We calculated the density of states near the Fermi level and defect formation energy of 6 zirconium vacancies with PBEsol, using VASP, and the results are collected in the table.

```
crystal	crystal structure	defect	DOS within 0.4 eV of the Fermi level (states/eV per atom)	defect formation energy (eV)
Zr3CN2	I4/mmm	Zr vacancy (next to 1 C and 5 N), cell of 29 atoms	0.226	4.45
Zr6CN5	P2/m	Zr vacancy (site 1 of 4), cell of 23 atoms	0.235	3.74
Zr2TiN3	P-3m1	Zr vacancy, cell of 23 atoms	0.325	3.54
ZrTi4N5	R-3m	Zr vacancy, cell of 39 atoms	0.371	2.89
Zr4Co7Si6	Im-3m	Zr vacancy, cell of 33 atoms	0.499	4.13
Zr	hcp	Zr vacancy, cell of 35 atoms	1.108	2.10
```

The density of states near the Fermi level spans from 0.226 states/eV per atom for the Zr vacancy in Zr3CN2 up to 1.108 states/eV per atom for the Zr vacancy in Zr. If we compare the density of states near the Fermi level with the defect formation energy, the one generally rises as the other falls, though not in every case. The Zr vacancy in Zr4Co7Si6 does not fit this tendency: its density of states near the Fermi level is higher than that of the Zr vacancy in Zr2TiN3 (0.499 states/eV per atom against 0.325 states/eV per atom), yet its defect formation energy is higher (4.13 eV against 3.54 eV).